**Table of minimum direct gaps for crystals of space group P4/mmm that contain oxygen**

The values of minimum direct gaps shown here for 20 crystals of space group P4/mmm that contain oxygen come from r2SCAN calculations carried out in VASP. The crystal structures were relaxed beforehand with PBE. The mean atomic mass was worked out from the formula of each crystal, not from the calculations.

```json
[
  {"crystal": "ZrHfSn2O6", "mean atomic mass (u)": 60, "minimum direct gap (eV)": 2.1},
  {"crystal": "CaSn2PbO6", "mean atomic mass (u)": 58, "minimum direct gap (eV)": 2.9},
  {"crystal": "KLaZr2O6", "mean atomic mass (u)": 46, "minimum direct gap (eV)": 3.8},
  {"crystal": "MgZnO2", "mean atomic mass (u)": 30, "minimum direct gap (eV)": 3.3},
  {"crystal": "RbZr2BiO6", "mean atomic mass (u)": 57, "minimum direct gap (eV)": 3.0},
  {"crystal": "Ba2Hf3PbO9", "mean atomic mass (u)": 77, "minimum direct gap (eV)": 3.8},
  {"crystal": "LaScAl2O6", "mean atomic mass (u)": 33, "minimum direct gap (eV)": 2.9},
  {"crystal": "Ba2TaAlO6", "mean atomic mass (u)": 58, "minimum direct gap (eV)": 1.7},
  {"crystal": "Ba2NbInO6", "mean atomic mass (u)": 58, "minimum direct gap (eV)": 1.7},
  {"crystal": "Rb2Zr2O5", "mean atomic mass (u)": 48, "minimum direct gap (eV)": 2.2},
  {"crystal": "BaZrAl2O6", "mean atomic mass (u)": 38, "minimum direct gap (eV)": 2.5},
  {"crystal": "Sr2ScNbO6", "mean atomic mass (u)": 41, "minimum direct gap (eV)": 1.3},
  {"crystal": "Ba2Sn3PbO9", "mean atomic mass (u)": 65, "minimum direct gap (eV)": 2.0},
  {"crystal": "SrZr2PbO6", "mean atomic mass (u)": 57, "minimum direct gap (eV)": 3.5},
  {"crystal": "ZrGe2SnO6", "mean atomic mass (u)": 45, "minimum direct gap (eV)": 1.9},
  {"crystal": "TaBrO2", "mean atomic mass (u)": 73, "minimum direct gap (eV)": 2.4},
  {"crystal": "KLaTi2O6", "mean atomic mass (u)": 37, "minimum direct gap (eV)": 2.5},
  {"crystal": "La2LuAlO6", "mean atomic mass (u)": 58, "minimum direct gap (eV)": 2.7},
  {"crystal": "Ba2TaInO6", "mean atomic mass (u)": 67, "minimum direct gap (eV)": 2.3},
  {"crystal": "Ca2NbAlO6", "mean atomic mass (u)": 30, "minimum direct gap (eV)": 2.0}
]
```

Knowing the minimum direct gap of a crystal in this table tells one little about its mean atomic mass.